The table below lists band gap, ionisation energy and electron affinity for 15 films that contain oxygen, all calculated with HSE03 in the unnamed plane-wave code. Structures came from an earlier relaxation with PBEsol.

| crystal | crystal structure | film | band gap (eV) | ionisation energy (eV) | electron affinity (eV) |
|---|---|---|---|---|---|
| SnO2(010) | Pbca | 14.5 Å | 2.8 | 9.2 | 6.4 |
| Li2NbBiO6(11-20) | R-3 | 10.4 Å | 2.0 | 8.1 | 6.0 |
| ZnCdO2(010) | Pmn2_1 | 18.3 Å | 0.6 | 6.1 | 5.5 |
| NbVO5(010) | Cm | 5.5 Å | 2.9 | 7.4 | 4.5 |
| ScInO3(11-20) | R3c | 5.4 Å | 3.2 | 7.3 | 4.1 |
| MgCdO2(10-10) | R-3m | 3.6 Å | 1.4 | 5.5 | 4.1 |
| YNbO4(100) | P2_1 | 15.3 Å | 3.8 | 7.7 | 3.9 |
| KLaTi2O6(100) | I-42m | 8.2 Å | 3.6 | 7.0 | 3.3 |
| ZrSeO(001) | P2_13 | 5.8 Å | 2.5 | 5.7 | 3.2 |
| ZrTiO4(100) | Pmn2_1 | 7.8 Å | 5.3 | 8.3 | 3.0 |
| TaAlO4(001) | C2/m | 12.3 Å | 5.3 | 7.8 | 2.5 |
| Y2Si2O7(110) | C2/m | 5.4 Å | 5.0 | 7.1 | 2.0 |
| Y2Hf2O7(010) | C2/m | 9.4 Å | 4.8 | 6.6 | 1.9 |
| Sc2TiSiO7(010) | Cm | 13.0 Å | 5.4 | 7.2 | 1.8 |
| HfO2(100) | P4_2/nmc | 3.6 Å | 5.2 | 6.9 | 1.7 |

- For ZnCdO2(010) the band gap is 0.6 eV, the smallest in the set, whereas Sc2TiSiO7(010) reaches 5.4 eV, the largest.
- There is a tendency for band gap and electron affinity to move in opposite directions: where the band gap is larger, the electron affinity is usually smaller.
- Not every crystal follows the trend. For SnO2(010) the band gap is 2.8 eV, larger than the 1.4 eV of MgCdO2(10-10), and still its electron affinity (6.4 eV) is larger than that of MgCdO2(10-10) (4.1 eV).
- There is also a mismatch between ScInO3(11-20) and ZrSeO(001). With 3.2 eV, ScInO3(11-20) has a larger band gap than ZrSeO(001) at 2.5 eV, and still the electron affinity of ScInO3(11-20), 4.1 eV, is larger than the 3.2 eV found for ZrSeO(001).
- Mean band gap: 4.8 eV for the 3 crystals that contain titanium, 3.3 eV for all the others.